Calculated band gap, lattice parameter b and lattice parameter a for crystals of space group Ama2 that contain sulfur

This covers 6 crystals of space group Ama2 that contain sulfur. For each one the table gives band gap, lattice parameter b and lattice parameter a, calculated with PBE in VASP 6.6.1.

| crystal | band gap (eV) | b (Å) | a (Å) |
|---|---|---|---|
| SrAlInS4 | 2.74 | 10.57 | 10.6707 |
| Sr2SnS4 | 2.47 | 10.53 | 10.1183 |
| SnPb2S4 | 1.73 | 10.46 | 9.9543 |
| GaInAg2S4 | 0.00 | 8.23 | 8.1164 |
| Zn4TeSe2S | 1.07 | 8.18 | 8.1780 |
| Li3PSeS3 | 2.43 | 8.03 | 8.0239 |

For lattice parameter a, SrAlInS4 is at the top with 10.6707 Å. Li3PSeS3 is at the bottom with 8.0239 Å. There is a rough trend. A larger lattice parameter a mostly comes with a larger lattice parameter b. Compare Zn4TeSe2S with GaInAg2S4. Zn4TeSe2S has a larger lattice parameter a (8.1780 Å against 8.1164 Å). Its lattice parameter b, though, is smaller: 8.18 Å against 8.23 Å.

Measured band gaps are usually larger than those from PBE.